**Elastic constant C33 and maximum zone-centre phonon frequency without LO shift of crystals of space group P4/mmm, calculated**

Calculated values of elastic constant C33 and maximum zone-centre phonon frequency without LO shift follow for 16 crystals of space group P4/mmm. Method: SevenNet-0. Program: SevenNet.

| crystal | C33 (GPa) | max. phonon at Γ, no LO shift (cm⁻¹) |
|---|---|---|
| NaInS | 73.41 | 170.8 |
| TiNb3Ru4 | 261.48 | 200.6 |
| TaNbCo6 | 279.48 | 204.7 |
| Mn5Ni4Pt | 178.13 | 232.6 |
| Ni2Ru3 | 297.92 | 248.9 |
| MnFe3Ni12 | 222.53 | 291.9 |
| HfGeN2 | 395.37 | 315.6 |
| Cr5Ni4Pt | 345.77 | 325.0 |
| Al2RhIr | 251.69 | 390.2 |
| BaLaCu2O6 | 205.27 | 424.6 |
| KLaCd2O4 | 57.50 | 474.5 |
| SrCaV2O6 | 245.69 | 562.8 |
| Ba3Zr2NbO9 | 283.18 | 605.6 |
| Ba2NbBiO6 | 191.27 | 661.0 |
| Sr2RuSnO6 | 249.37 | 709.2 |
| BaHf2SnO6 | 313.62 | 738.9 |

The maximum zone-centre phonon frequency without LO shift ranges from 170.8 cm⁻¹ for NaInS to 738.9 cm⁻¹ for BaHf2SnO6. In this table the elastic constant C33 and the maximum zone-centre phonon frequency without LO shift show no clear relation. With 251.69 GPa and 249.37 GPa, Al2RhIr and Sr2RuSnO6 match in elastic constant C33. In maximum zone-centre phonon frequency without LO shift they differ, at 390.2 cm⁻¹ and 709.2 cm⁻¹.